Below are the ionisation energy and mean nearest-neighbour distance of 10 films that contain iodine. All values were calculated at the r2SCAN level with VASP 6.6.1.

| crystal | crystal structure | film | ionisation energy (eV) | mean nearest-neighbour distance (Å) |
|---|---|---|---|---|
| Cs2PdI6(100) | I4/mmm | 18.5 Å | 6.17 | 2.980 |
| TlI(110) | CsCl type | 8.9 Å | 5.67 | 3.600 |
| SrZrPI(11-20) | R3m | 4.0 Å | 2.61 | 2.731 |
| Cs2TeI6(111) | Fm-3m | 20.1 Å | 5.97 | 3.217 |
| CsI3(001) | Pnma | 10.1 Å | 6.17 | 3.151 |
| KMgNiIO6(11-20) | P312 | 10.4 Å | 6.03 | 1.953 |
| BiSI(010) | Pnma | 8.3 Å | 6.29 | 2.682 |
| BiSeI(010) | Pnma | 4.2 Å | 6.34 | 2.737 |
| CaI2(001) | Pnnm | 4.5 Å | 7.05 | 3.036 |
| Rb2PtI6(111) | Fm-3m | 6.4 Å | 5.77 | 2.936 |

Comparing the ionisation energy with the mean nearest-neighbour distance across the table, no consistent relation emerges. For Cs2TeI6(111) the ionisation energy is 5.97 eV, and for KMgNiIO6(11-20) it is 6.03 eV, so the two are close. Their mean nearest-neighbour distances, however, are 3.217 Å and 1.953 Å. At the upper end of the ionisation energy values is CaI2(001) with 7.05 eV. At the lower end is SrZrPI(11-20) with 2.61 eV.